The table gives calculated densities of states near the Fermi level for 13 crystals that contain aluminium. The calculations were done in GPAW at the r2SCAN+D3(BJ) level. The geometries were relaxed first, using PBE, and then kept fixed for these calculations. Only the mean atomic mass is not a calculated result here. It follows from the formula alone.

| crystal | structure | mean atomic mass (u) | DOS within 0.2 eV of the Fermi level (states/eV per atom) |
|---|---|---|---|
| AlGa3As2N2 | P3m1 | 51.8 | 0.124 |
| AlGaAsN | R3m | 46.4 | 0.126 |
| LiAl | Fd-3m | 17.0 | 0.135 |
| AlGa | Aem2 | 48.4 | 0.146 |
| Al3B5C | Amm2 | 16.3 | 0.161 |
| Al3SiB5 | Amm2 | 18.1 | 0.171 |
| Al3GeB5 | Amm2 | 23.1 | 0.181 |
| AlGaSbN | R3m | 58.1 | 0.294 |
| Al2Au | antifluorite | 83.6 | 0.294 |
| AlSb | Cmcm | 74.4 | 0.362 |
| Al2Sn | Immm | 57.6 | 0.421 |
| Ba3Al3SiGe2 | R32 | 74.0 | 0.487 |
| AlSb | rock salt | 74.4 | 0.547 |

When we compare the density of states near the Fermi level with the mean atomic mass, we see that a higher density of states near the Fermi level usually comes with a higher mean atomic mass. Al3B5C and AlGa3As2N2 depart from this pattern. The density of states near the Fermi level is higher for Al3B5C (0.161 states/eV per atom) than for AlGa3As2N2 (0.124 states/eV per atom), yet the mean atomic mass of Al3B5C, at 16.3 u, is lower than the 51.8 u found for AlGa3As2N2. Likewise, for Ba3Al3SiGe2 and Al2Au the density of states near the Fermi level is higher for Ba3Al3SiGe2 (0.487 states/eV per atom against 0.294 states/eV per atom), but the mean atomic mass does not go along with it: 74.0 u for Ba3Al3SiGe2 is lower than 83.6 u for Al2Au.